Calculated values of the distance to the site's neighbours and change in volume per atom are given below for 8 point defects in crystals that contain selenium. They were obtained with Stillinger-Weber, using LAMMPS.

<table>
<tr><th>crystal</th><th>crystal structure</th><th>defect</th><th>mean distance to neighbours (Å)</th><th>change in volume (%)</th></tr>
<tr><td>Cd4Hg2Se5S</td><td>P3m1</td><td>Te-doped, cell of 36 atoms</td><td>2.748</td><td>1.13</td></tr>
<tr><td>Cd4Hg2SeS5</td><td>Cm</td><td>Te-doped, cell of 36 atoms</td><td>2.724</td><td>1.75</td></tr>
<tr><td>Cd6SeS5</td><td>Cm</td><td>Te-doped, cell of 24 atoms</td><td>2.713</td><td>2.78</td></tr>
<tr><td>Zn2TeSe</td><td>P-4m2</td><td>Cd-doped, cell of 32 atoms</td><td>2.669</td><td>1.11</td></tr>
<tr><td>Zn2SeS</td><td>R3m</td><td>Cd-doped, cell of 28 atoms</td><td>2.529</td><td>1.40</td></tr>
<tr><td>Cd2SeS</td><td>P3m1</td><td>Zn-doped, cell of 32 atoms</td><td>2.463</td><td>−1.22</td></tr>
<tr><td>ZnCdSe2</td><td>P3m1</td><td>S-doped, cell of 36 atoms</td><td>2.455</td><td>−0.71</td></tr>
<tr><td>Zn4CdSe5</td><td>R3m</td><td>S-doped, cell of 30 atoms</td><td>2.452</td><td>−0.74</td></tr>
</table>

Among the crystals listed, Te-doped Cd6SeS5 has the largest change in volume per atom, at 2.78 %, whereas the smallest change in volume per atom, −1.22 %, belongs to Zn-doped Cd2SeS. The change in volume per atom tends to be larger where the distance to the site's neighbours is larger. The tendency does not hold for Te-doped Cd4Hg2Se5S and Te-doped Cd6SeS5. Here Te-doped Cd4Hg2Se5S has the larger distance to the site's neighbours (2.748 Å, against 2.713 Å for Te-doped Cd6SeS5), but its change in volume per atom, 1.13 %, is smaller than the 2.78 % found for Te-doped Cd6SeS5. The 5 crystals that contain sulfur have a mean change in volume per atom of 1.17 %, while the mean for the remaining crystals is −0.11 %.